**Calculated density, mean nearest-neighbour distance, effective hole mass and band gap for a set of crystals of space group R3 that contain oxygen**

For each of 11 crystals of space group R3 that contain oxygen, we calculated the density, mean nearest-neighbour distance, effective hole mass and band gap with PBE, using VASP 6.6.1. The band gaps here were calculated with PBE, which usually gives values smaller than measured ones. Volumes calculated with PBE are usually slightly larger than measured, which makes the densities slightly too low.

| crystal | density (g/cm³) | mean nearest-neighbour distance (Å) | hole mass (mₑ) | band gap (eV) |
|---|---|---|---|---|
| LiTiSnSbO6 | 5.3 | 2.0289 | 1.368 | 1.741 |
| Lu4Al3GaO12 | 7.7 | 2.0055 | 1.671 | 3.826 |
| MgSi2GeO6 | 3.2 | 1.8241 | 1.706 | 3.568 |
| LiNb2HO6 | 4.8 | 1.7487 | 1.811 | 3.054 |
| La2ScAlO6 | 5.4 | 2.0702 | 1.944 | 3.976 |
| CaSc2TiO6 | 3.7 | 2.0297 | 2.009 | 3.405 |
| Li2ZrWO6 | 5.8 | 1.9686 | 2.241 | 3.144 |
| NaNb2HO6 | 4.1 | 1.7830 | 2.274 | 2.808 |
| MgCdSn2O6 | 6.2 | 2.0936 | 2.342 | 1.597 |
| Ta2PbO6 | 8.7 | 2.0370 | 2.390 | 3.034 |
| Li4Ta3NbO12 | 6.6 | 1.9481 | 2.774 | 3.557 |

The band gap ranges from 1.597 eV for MgCdSn2O6 to 3.976 eV for La2ScAlO6. Knowing the band gap of a crystal in this set tells us little about its effective hole mass. MgSi2GeO6 and Li4Ta3NbO12 have nearly the same band gap (3.568 eV and 3.557 eV), but their effective hole mass differs clearly: 1.706 mₑ against 2.774 mₑ.